# Crystals with the zinc-blende structure: bulk modulus and transverse speed of sound

We ran rev-vdW-DF2 calculations in CP2K for 9 crystals with the zinc-blende structure and report their bulk modulus and transverse speed of sound in the following table. Keep in mind that the mean atomic mass comes from the formula alone, not from the calculations.

<table>
<tr><th>crystal</th><th>bulk modulus (GPa)</th><th>mean atomic mass (u)</th><th>transverse speed of sound (km/s)</th></tr>
<tr><td>SiGe</td><td>73.1</td><td>50</td><td>3.84</td></tr>
<tr><td>InAs</td><td>49.3</td><td>95</td><td>2.11</td></tr>
<tr><td>GaAs</td><td>60.0</td><td>72</td><td>2.74</td></tr>
<tr><td>LiCl</td><td>24.4</td><td>21</td><td>2.19</td></tr>
<tr><td>InSb</td><td>37.1</td><td>118</td><td>1.80</td></tr>
<tr><td>BAs</td><td>130.1</td><td>43</td><td>4.93</td></tr>
<tr><td>AgCl</td><td>33.6</td><td>72</td><td>0.33</td></tr>
<tr><td>AlAs</td><td>67.5</td><td>51</td><td>3.35</td></tr>
<tr><td>GeSn</td><td>42.6</td><td>96</td><td>2.26</td></tr>
</table>

In most cases, the crystal with the higher transverse speed of sound also has the higher bulk modulus. Compare LiCl and InSb: LiCl has a higher transverse speed of sound, 2.19 km/s against 1.80 km/s, and still its bulk modulus of 24.4 GPa is lower than the 37.1 GPa of InSb. Splitting the table helps here: 4 crystals contain arsenic, with a mean bulk modulus of 76.7 GPa, while the other crystals average 42.2 GPa.